Calculated volume per atom, density and band gap for crystals that contain phosphorus

The numbers below are calculated, not measured. They give volume per atom, density and band gap for 15 crystals that contain phosphorus, from SCAN runs in GPAW. The mean atomic mass is not a result of the runs. It comes from the formula.

| crystal | structure | volume per atom (Å³) | density (g/cm³) | band gap (eV) | mean atomic mass (u) |
|---|---|---|---|---|---|
| In2AsP | P3m1 | 26.8 | 5.197 | 0.43 | 83.9 |
| Al3GaP4 | P-43m | 20.5 | 2.783 | 1.95 | 34.3 |
| MoP | WC type | 14.3 | 7.351 | 0.00 | 63.5 |
| GaAlP2 | P2/m | 20.8 | 3.168 | 0.93 | 39.7 |
| AlP | wurtzite | 20.5 | 2.350 | 2.30 | 29.0 |
| Ga3SbAsP | P3m1 | 23.8 | 5.072 | 0.00 | 72.8 |
| GaP | wurtzite | 20.5 | 4.074 | 1.70 | 50.3 |
| KNa2P | Heusler | 22.9 | 2.106 | 1.68 | 29.0 |
| BP | wurtzite | 11.6 | 2.991 | 1.25 | 20.9 |
| GaP | P4/mmm | 16.0 | 5.213 | 0.00 | 50.3 |
| Al3AsP2 | P3m1 | 21.2 | 2.839 | 1.67 | 36.3 |
| ZrP | P6_3/mmc | 18.6 | 5.459 | 0.00 | 61.1 |
| Li3P | P6_3/mmc | 14.7 | 1.465 | 1.11 | 12.9 |
| GaAlP2 | P3m1 | 20.5 | 3.212 | 1.82 | 39.7 |
| In3SbAsP | P3m1 | 29.2 | 5.415 | 0.00 | 95.4 |

The band gap shows no steady trend in the series BP 1.25 eV, AlP 2.30 eV, GaP (wurtzite) 1.70 eV, where only one element changes down a group. There is a rough inverse trend. A larger band gap mostly comes with a lower density. The trend breaks for GaAlP2 (P3m1) and Li3P. Their band gaps are 1.82 eV and 1.11 eV, their densities 3.212 g/cm³ and 1.465 g/cm³. So GaAlP2 (P3m1) has the larger band gap but a higher density. Of these crystals, 5 contain aluminium. Their mean band gap is 1.73 eV, against 0.62 eV for the rest.